**Table of density and volume per atom for crystals that contain germanium**

I ran r2SCAN calculations in VASP for 15 crystals that contain germanium, and the table gives the density and volume per atom that came out of them. Unlike the other columns, the mean atomic mass follows from the formula alone.

```
crystal	structure	density (g/cm³)	mean atomic mass (u)	volume per atom (Å³)
Cs2GeSnBr6	P4/mmm	4.2	93.66	36.83
Ge5Sn2Pb	P3m1	6.0	100.97	27.91
Ge2Sn	C2/m	5.5	87.99	26.69
Hg2Ge	antifluorite	10.7	157.94	24.62
SiGe6Pb	Amm2	5.7	83.88	24.50
Ca4Si5Ge3	R3m	3.1	43.22	22.96
Ge2TeS	R-3m	5.5	76.23	22.94
Ge4TeSeS2	C2/m	5.3	70.15	21.94
Hf2Si3Ge3C2	R3m	6.4	68.31	17.78
Si4GeSn2C3	Cm	4.6	45.84	16.40
Pt2Ge	Pnma	16.4	154.26	15.66
Mg2Ge2N3Cl3	R3	3.8	34.22	15.15
MoSiGe	Cmmm	7.7	65.55	14.22
Nb2Mo2Si7Ge	P4mm	6.3	53.91	14.18
Mg2GeSnO6	R3	5.4	33.59	10.38
```

I find the largest volume per atom for Cs2GeSnBr6, 36.83 Å³, and the smallest for Mg2GeSnO6, 10.38 Å³. On the whole, the mean atomic mass is higher where the volume per atom is larger, though not in every case. Compare Ca4Si5Ge3 with Pt2Ge. Although Ca4Si5Ge3 has the larger volume per atom, 22.96 Å³ against 15.66 Å³, its mean atomic mass of 43.22 u is lower than that of Pt2Ge, 154.26 u. The volume per atom of Hg2Ge (24.62 Å³) is close to that of SiGe6Pb (24.50 Å³). Their mean atomic masses, however, differ clearly, at 157.94 u and 83.88 u.